A table of films that contain copper with their density of states near the Fermi level and work function

In this exercise we look at 7 films that contain copper. For each one, the density of states near the Fermi level and work function were calculated with RPBE, using VASP 6.6.1. Before these calculations, the crystal structures had been relaxed with PBE.

```
crystal          crystal structure                     film  DOS within 0.2 eV of the Fermi level (states/eV per atom)  work function (eV)
CuO(101)                  P4_2/mmc                    5.1 Å                                                      0.687                 5.4
Cu3Pt(111)              Cu3Au type                    8.6 Å                                                      0.363                 4.8
CoCu2(001)                  I4/mmm                   16.9 Å                                                      0.853                 4.4
Al6Cu2Ru(10-10)              P-3m1                   14.1 Å                                                      0.464                 4.3
Cu2Ag3(001)                      –  10 Å, Cu at the surface                                                      0.283                 4.1
Cu2Au3(001)                      –  10 Å, Cu at the surface                                                      0.312                 4.0
Hf2CuPt(110)                P4/mmm                    9.4 Å                                                      0.957                 3.9
```

If we sort by density of states near the Fermi level, Hf2CuPt(110) comes out on top with 0.957 states/eV per atom and Cu2Ag3(001) ends up last with 0.283 states/eV per atom. Plotting work function against density of states near the Fermi level for this table would show a scatter without a clear trend.